For 14 films that contain titanium, the ionisation energy and band gap were calculated at the HSE06 level in VASP. The results are tabulated below. All calculations used structures previously relaxed at the r2SCAN level.

```
crystal         crystal structure    film  ionisation energy (eV)  band gap (eV)
HfTiS4(010)                  Cmmm  12.6 Å                     6.5          0.561
ZrTiO4(001)                  C2/m  21.7 Å                     7.3          4.129
TiRuTe(110)          half-Heusler  10.7 Å                     4.4          0.880
TiSiC2(11-20)                P3m1   8.1 Å                     4.7          1.788
HfTiO4(010)              P2_12_12   5.1 Å                     7.7          4.537
TiGeO4(010)                  Cmmm  12.9 Å                     8.9          2.888
ThTi2O6(010)                 C2/m   7.6 Å                     7.4          4.754
TiSnS4(110)                  Imma  10.0 Å                     6.8          1.731
TiO2(010)                    Pbca   9.2 Å                     8.9          4.126
TiRhAs(110)          half-Heusler   8.2 Å                     4.4          0.634
SrCaTi2O6(100)              I-42m   5.4 Å                     6.6          4.755
Sr2ZrTiO6(100)               I4/m  11.2 Å                     7.1          4.514
HfTiSe4(010)               P2_1/m   7.7 Å                     6.5          1.582
Li2TiF6(001)             P4_2/mnm  18.1 Å                    10.0          6.702
```

Li2TiF6(001) came out with the largest band gap, 6.702 eV. At the other end, HfTiS4(010) gave 0.561 eV. A higher ionisation energy mostly went together with a larger band gap. The trend did not hold for TiGeO4(010) compared with SrCaTi2O6(100). Although TiGeO4(010) had the higher ionisation energy (8.9 eV versus 6.6 eV), its band gap (2.888 eV) was smaller than that of SrCaTi2O6(100) (4.755 eV).